Shear modulus, formation energy and longitudinal speed of sound of crystals of three elements: calculated values

We calculated the shear modulus, formation energy and longitudinal speed of sound of 14 crystals of three elements with r2SCAN, running GPAW 26.7.0, and the values are set out in the table below.

```
crystal          structure  shear modulus (GPa)  formation energy (eV/atom)  longitudinal speed of sound (km/s)
Ca3SnSe4             Pm-3m                   33                      -1.841                                 4.7
HfTiBr6              Fm-3m                   20                      -1.470                                 3.9
CsGeI3    cubic perovskite                   13                      -1.059                                 2.8
NaGaSe2              I-42d                    9                      -1.018                                 3.3
Sc3TlC               Pm-3m                   90                      -0.816                                 6.0
NaCuSe              P4/nmm                   23                      -0.722                                 4.0
Al2AsP              Pmn2_1                   48                      -0.690                                 6.9
NbFeP         half-Heusler                  115                      -0.628                                 7.3
Cd4Te3Se              Amm2                   15                      -0.598                                 3.3
NbCu3Se4             I-42m                   16                      -0.462                                 4.0
ZnSiP2               I-42d                   60                      -0.408                                 7.2
Ga2SbP               P-4m2                   43                      -0.303                                 5.0
In2SbP               P-4m2                   27                      -0.264                                 4.1
InAlSb2               P3m1                   27                      -0.243                                 4.1
```

The longitudinal speed of sound and the shear modulus went largely together: a higher longitudinal speed of sound usually came with a higher shear modulus. This did not hold for NaGaSe2 and CsGeI3. The longitudinal speed of sound of NaGaSe2 was higher (3.3 km/s against 2.8 km/s), while its shear modulus was lower (9 GPa against 13 GPa).

The longitudinal speed of sound ranged from 2.8 km/s for CsGeI3 to 7.3 km/s for NbFeP. For NbFeP and ZnSiP2, the longitudinal speed of sound was almost the same (7.3 km/s and 7.2 km/s), while the shear modulus was not (115 GPa and 60 GPa). The mean longitudinal speed of sound was 6.1 km/s for the 5 crystals that contain phosphorus and 4.0 km/s for the others.